**Calculated values: band gaps of crystals of space group P4/nmm**

Calculation setup: TPSS, code VASP. The table gives band gaps for 6 crystals of space group P4/nmm. The structures had been relaxed with PBEsol beforehand. Note on the mass column: it is determined by the formula and involves no calculation.

```
crystal  mean atomic mass (u)  band gap (eV)
PrClO                   64.12          0.221
LiFeP                   31.25          0.000
WO3                     57.96          0.531
YClO                    46.79          5.036
MoP                     63.46          0.000
LaClO                   63.45          4.166
```

With mean atomic mass at 64.12 u and 63.45 u, PrClO and LaClO are almost equal there, yet their band gap differs: 0.221 eV against 4.166 eV. Sorted by mean atomic mass, the band gap values are scattered without a clear pattern. Splitting the table, the 3 crystals that contain chlorine average 3.141 eV in band gap, against 0.177 eV for all others.